# Crystals of the NiAs type: calculated lattice parameter c, density of states near the Fermi level and mean nearest-neighbour distance

The following table reports calculated lattice parameter c, density of states near the Fermi level and mean nearest-neighbour distance for 14 crystals of the NiAs type, obtained with r2SCAN+rVV10 in VASP.

```
crystal  c (Å)  DOS within 0.2 eV of the Fermi level (states/eV per atom)  mean nearest-neighbour distance (Å)
VN        5.27                                                      0.497                                2.061
IrPb      5.65                                                      0.430                                2.773
TaP       6.68                                                      0.351                                2.528
TaN       5.90                                                      0.237                                2.232
ScTe      6.92                                                      0.754                                2.942
HgTe      7.34                                                      0.421                                3.052
ScSe      6.59                                                      0.626                                2.741
BAs       5.49                                                      0.295                                2.315
NbN       5.88                                                      0.294                                2.247
ScS       6.37                                                      0.530                                2.621
GeTe      7.27                                                      0.141                                3.000
PtPb      5.51                                                      0.457                                2.798
ZrN       5.64                                                      0.318                                2.323
TiS       6.42                                                      0.601                                2.472
```

The lattice parameter c ranges from 5.27 Å for VN to 7.34 Å for HgTe. A larger lattice parameter c is, for most of the crystals, accompanied by a larger mean nearest-neighbour distance. For TiS and PtPb the trend is reversed: TiS has the larger lattice parameter c of the two (6.42 Å against 5.51 Å), while its mean nearest-neighbour distance is smaller (2.472 Å against 2.798 Å). The lattice parameter c of BAs (5.49 Å) is close to that of PtPb (5.51 Å), while the mean nearest-neighbour distance of BAs (2.315 Å) departs clearly from that of PtPb (2.798 Å). The lattice parameter c grows steadily along ScS 6.37 Å, ScSe 6.59 Å, ScTe 6.92 Å, a series in which one element descends through its group while the rest of the composition is unchanged. The mean lattice parameter c is 7.18 Å among the 3 crystals that contain tellurium and 5.95 Å among the remaining ones.